UPET calculations with PET-MAD-S 1.6 gave the elastic constant C44 and volume per atom of the 9 crystals of space group I4/mmm in the table.

\begin{tabular}{lrr}
\hline
crystal & C44 (GPa) & volume per atom (Å³) \\
\hline
HfTi2CN2 & 132 & 10.62 \\
ZrHf4N5 & 93 & 11.73 \\
Hf3C2N & 147 & 12.20 \\
Cd2PbF6 & 21 & 14.31 \\
V4Ag5 & 70 & 15.82 \\
Al4CuW & 75 & 17.59 \\
HfAgGe & 41 & 17.94 \\
Nb8Au & 38 & 18.10 \\
Mg5Te4S & 33 & 24.82 \\
\hline
\end{tabular}

No crystal in the table exceeds Mg5Te4S in volume per atom (24.82 Å³), and none falls below HfTi2CN2 (10.62 Å³). Crystals with a larger volume per atom tend to have a lower elastic constant C44.

The tendency fails for HfAgGe compared with Cd2PbF6. Its volume per atom is larger (17.94 Å³ against 14.31 Å³), but its elastic constant C44 is higher (41 GPa against 21 GPa). Averaged over the 3 crystals that contain nitrogen, the volume per atom is 11.52 Å³, against 18.10 Å³ for the rest.